Here are 18 crystals that contain bismuth with their minimum direct gap, density and mean nearest-neighbour distance. Every value was computed with r2SCAN+D3(BJ)-ATM, and the runs were done in the unnamed plane-wave code.

| crystal | structure | minimum direct gap (eV) | density (g/cm³) | mean nearest-neighbour distance (Å) |
|---|---|---|---|---|
| Bi2O3 | Fdd2 | 2.7 | 9.023 | 2.15 |
| Sn2Bi2O7 | Fd-3m | 3.5 | 8.550 | 2.13 |
| Ba2TaBiO6 | R-3 | 2.9 | 8.059 | 2.17 |
| Ba2TaBiO6 | Fm-3m | 3.0 | 7.979 | 2.23 |
| Bi4Se3O3 | C2 | 1.4 | 7.811 | 2.33 |
| LaAl2BiO6 | R32 | 3.4 | 7.679 | 2.01 |
| Bi4S3O3 | C2 | 1.7 | 7.505 | 2.31 |
| BiVO4 | I4_1/a | 2.5 | 7.111 | 1.84 |
| K2TaBiO6 | Fm-3m | 1.2 | 6.984 | 2.17 |
| Bi2Sb2Te3Se3 | Cm | 0.7 | 6.832 | 2.92 |
| In3BiTe5Se | Cm | 0.5 | 6.830 | 2.88 |
| BaNaTiBiO6 | F-43m | 1.3 | 6.468 | 2.15 |
| GeBiTe3 | P-31m | 0.6 | 6.407 | 2.67 |
| BiVO4 | I4_1/amd | 2.8 | 6.306 | 1.82 |
| BiSbS3 | P2_1/m | 1.0 | 5.444 | 2.60 |
| LiBiTeO6 | Imma | 0.9 | 5.297 | 2.00 |
| CaBiS2F | P4/nmm | 1.0 | 5.188 | 2.50 |
| CuBiCl4 | C2/m | 0.9 | 4.493 | 2.62 |

The minimum direct gap spans from 0.5 eV for In3BiTe5Se up to 3.5 eV for Sn2Bi2O7. There is a general tendency for a larger minimum direct gap to come with a higher density, with some exceptions. Compare In3BiTe5Se with CaBiS2F: the density is higher for In3BiTe5Se (6.830 g/cm³ against 5.188 g/cm³), while the minimum direct gap is smaller (0.5 eV against 1.0 eV). These results don't show which of the crystals can be made in practice, and a few of them exist only on paper.